The band gap, density and volume per atom of crystals of space group R3

This table gives calculated band gap, density and volume per atom for 13 crystals of space group R3. The method is PBEsol, and the program is VASP. Mean atomic masses are given by the formula of each crystal and are not results of the calculations.

| crystal | band gap (eV) | density (g/cm³) | mean atomic mass (u) | volume per atom (Å³) |
|---|---|---|---|---|
| CrW3Mo2N6 | 0.00 | 12.666 | 73 | 9.6 |
| Ti2GaCuO6 | 1.00 | 5.364 | 32 | 10.1 |
| NiCu2WO6 | 0.00 | 7.618 | 47 | 10.1 |
| HfTiFeNiO6 | 0.00 | 6.844 | 44 | 10.6 |
| Mn3SeO6 | 0.39 | 5.279 | 34 | 10.7 |
| MnFeBi2O6 | 0.00 | 8.880 | 62 | 11.7 |
| MgHf2CdO6 | 3.58 | 8.098 | 59 | 12.1 |
| MgZn3Cd2O6 | 0.61 | 5.676 | 45 | 13.2 |
| Y3SbO6 | 2.99 | 5.567 | 48 | 14.5 |
| InAgAu4 | 0.00 | 15.983 | 168 | 17.5 |
| Hf3Nb3SnSb | 0.00 | 11.291 | 132 | 19.4 |
| Li2Sb2Te3O3 | 0.00 | 5.549 | 69 | 20.6 |
| Si3Sn | 0.28 | 3.652 | 51 | 23.1 |

As a rule, though not without exceptions, a higher mean atomic mass goes with a higher density in this table. Compare Li2Sb2Te3O3 with NiCu2WO6: a higher mean atomic mass for Li2Sb2Te3O3 (69 u against 47 u) comes with a lower density (5.549 g/cm³ against 7.618 g/cm³).

Volume per atom: 20.6 Å³ for Li2Sb2Te3O3, 10.1 Å³ for NiCu2WO6. This explains why Li2Sb2Te3O3 is less dense than NiCu2WO6 even with the heavier atoms, because density is mass per atom divided by volume per atom. Of all entries, InAgAu4 shows the highest density and Si3Sn the lowest density.

Compared with measured band gaps, those from PBEsol are usually too small.